The table lists the maximum atomic spin moment and maximum gap near the Fermi level of 13 point defects in crystals that contain oxygen, as calculated at the PBE level with VASP.

| crystal | crystal structure | defect | max. spin moment of an atom (μB) | max. gap near the Fermi level (eV) |
|---|---|---|---|---|
| Li3PO4 | Pmn2_1 | P vacancy, cell of 31 atoms | 1.10 | 3.50 |
| ZrHfSi2O8 | I-4m2 | Si vacancy (site 2 of 2), cell of 35 atoms | 0.69 | 3.75 |
| GeSnO4 | Cmmm | F interstitial, cell of 25 atoms | 0.58 | 1.02 |
| K3TaNb2O9 | P4mm | Nb vacancy (site 1 of 2), cell of 29 atoms | 0.58 | 1.21 |
| MgZnCdO3 | P3m1 | Cu-doped, cell of 24 atoms | 0.57 | 0.42 |
| AlInO3 | R3m | Al vacancy, cell of 34 atoms | 0.49 | 1.90 |
| Li2CuW2O8 | P-1 | 6.25% N | 0.41 | 1.75 |
| AlInCu2O4 | C2/m | 25% Pd | 0.40 | 0.24 |
| SiO2 | C2/c | P-doped, cell of 24 atoms | 0.39 | 2.00 |
| BaSrTi2O6 | Amm2 | 4.17% P | 0.32 | 1.16 |
| ZrSiO4 | I4_1/amd | Cl-doped, cell of 36 atoms | 0.25 | 4.23 |
| ZnCdGeSnO6 | R3 | Al-doped, cell of 40 atoms | 0.07 | 1.58 |
| NaLiNb2O6 | R3 | Li vacancy, cell of 39 atoms | 0.06 | 2.99 |

From the values obtained, no clear connection between the maximum atomic spin moment and the maximum gap near the Fermi level is found. The 3 crystals that contain silicon have a mean maximum gap near the Fermi level of 3.33 eV, while the mean for the others is 1.58 eV.